The following table gathers calculated gap between filled and empty levels and defect formation energy for 11 point defects in crystals that contain tin. The calculations were performed in VASP 6.6.1 at the PBEsol level.

```
crystal	crystal structure	defect	gap between filled and empty levels (eV)	defect formation energy (eV)
TiSnPb2O6	P4mm	Pb-on-Sn antisite, cell of 40 atoms	1.83	2.88
GeSn3O8	P2/m	Sn-on-Ge antisite, cell of 48 atoms	1.07	-0.21
Si2GeSn	Pmm2	Ge-on-Sn antisite (site 2 of 2), cell of 24 atoms	0.09	-0.18
Si3Ge4Sn	Pmm2	Ge vacancy (next to 2 Si and 2 Sn), cell of 31 atoms	0.00	1.97
SiGe5Sn2	P3m1	H interstitial, cell of 33 atoms	0.00	0.98
Si3Ge2Sn	Imm2	Si vacancy (site 3 of 3), cell of 29 atoms	0.00	1.05
SnC	P6_3mc	Sn vacancy (site 1 of 2), +0.8% biaxial strain in the (0001) plane, cell of 31 atoms	0.00	6.15
SiSn3C4	P-43m	H interstitial, cell of 33 atoms	0.00	2.07
Si8Ge3Sn	P3m1	Si vacancy (site 5 of 8), cell of 35 atoms	0.00	2.61
Si4Ge7Sn	P3m1	Si vacancy (site 4 of 4), cell of 35 atoms	0.00	2.31
Si3Sn	P-3m1	Sn vacancy, cell of 31 atoms	0.00	1.52
```

Of the crystals in the table, the Sn vacancy in SnC has the highest defect formation energy, at 6.15 eV, and the Sn-on-Ge antisite in GeSn3O8 the lowest, at −0.21 eV. No evident connection between the gap between filled and empty levels and the defect formation energy emerges from these values. In what follows the defects carry no charge, and the pure elements serve as the reference for atoms added or removed.